This table records the density, elastic constant C12, shear modulus and elastic constant C11 calculated for 9 crystals that contain platinum. UPET was used with PET-OMAD-S throughout.

| crystal | density (g/cm³) | C12 (GPa) | shear modulus (GPa) | C11 (GPa) |
|---|---|---|---|---|
| Pd5Pt3 (R-3m) | 15.823 | 194.71 | 51.78 | 322.0 |
| AgPtIr3 (R3m) | 19.913 | 191.38 | 122.77 | 502.1 |
| AuPt (R-3m) | 20.455 | 189.21 | 38.55 | 321.4 |
| Pt6BiSb (I4mm) | 18.328 | 177.52 | 42.62 | 231.7 |
| PtRhMo6 (Pm-3) | 12.030 | 167.69 | 91.57 | 458.5 |
| CoPtO2 (R-3m) | 11.792 | 151.73 | 103.76 | 373.4 |
| Ti2Pt2SiGe (P-4m2) | 9.589 | 94.80 | 64.05 | 262.4 |
| Rb2PtC2 (P-3m1) | 5.059 | 19.61 | 17.57 | 39.0 |
| K2PtC2 (P-3m1) | 4.241 | 19.37 | 19.39 | 41.3 |

In most cases, a higher density went with a higher elastic constant C12. One counterexample was AuPt, whose density of 20.455 g/cm³ was higher than that of Pd5Pt3, at 15.823 g/cm³. Its elastic constant C12, 189.21 GPa, was nevertheless lower than the 194.71 GPa found for Pd5Pt3. The calculated density was highest for AuPt (20.455 g/cm³) and lowest for K2PtC2 (4.241 g/cm³).